This table lists the change in volume per atom, distance to the site's neighbours and substitution energy of 10 point defects in crystals that contain cadmium, which I calculated with PET-OMat-S in UPET 0.3.1.

| crystal | crystal structure | defect | change in volume (%) | mean distance to neighbours (Å) | substitution energy (eV) |
|---|---|---|---|---|---|
| CdSnSbP | R3m | As-doped, cell of 28 atoms | 0.7 | 2.6712 | −0.077 |
| CdHgS2 | P3m1 | As-doped, cell of 36 atoms | 0.9 | 2.5759 | 1.224 |
| Cd5Te2SeS2 | R3m | P-doped, cell of 30 atoms | 0.1 | 2.5376 | 1.559 |
| Zn2CdTe3 | P3m1 | Au-doped, cell of 24 atoms | 0.4 | 2.7498 | 1.065 |
| MgZnCdO3 | P2_1/m | Au-doped, cell of 24 atoms | 0.0 | 2.3990 | 3.074 |
| Mg2ZnCdS4 | R3m | Br-doped, cell of 32 atoms | 1.5 | 2.7089 | 0.776 |
| Cd2SeS | P-4m2 | Sb-doped, cell of 32 atoms | 1.6 | 2.7520 | 2.150 |
| Cd2SnO4 | Pbam | Al-doped, cell of 28 atoms | −2.9 | 1.9878 | −1.266 |
| Mg3Cd3Se5S | P3m1 | P-doped, cell of 48 atoms | −0.3 | 2.4880 | 1.577 |
| ZnCd2SeS2 | P3m1 | In-doped, cell of 24 atoms | 2.9 | 2.6548 | 0.653 |

As a rule, the change in volume per atom is larger where the distance to the site's neighbours is larger, though not in every case. Au-doped Zn2CdTe3 has a larger distance to the site's neighbours than In-doped ZnCd2SeS2 (2.7498 Å against 2.6548 Å), yet its change in volume per atom is smaller (0.4 % against 2.9 %).

The change in volume per atom is largest for In-doped ZnCd2SeS2, at 2.9 %, and smallest for Al-doped Cd2SnO4, at −2.9 %. I split the table into the 6 crystals that contain sulfur and the others. The mean change in volume per atom is 1.1 % for the first group and −0.4 % for the second.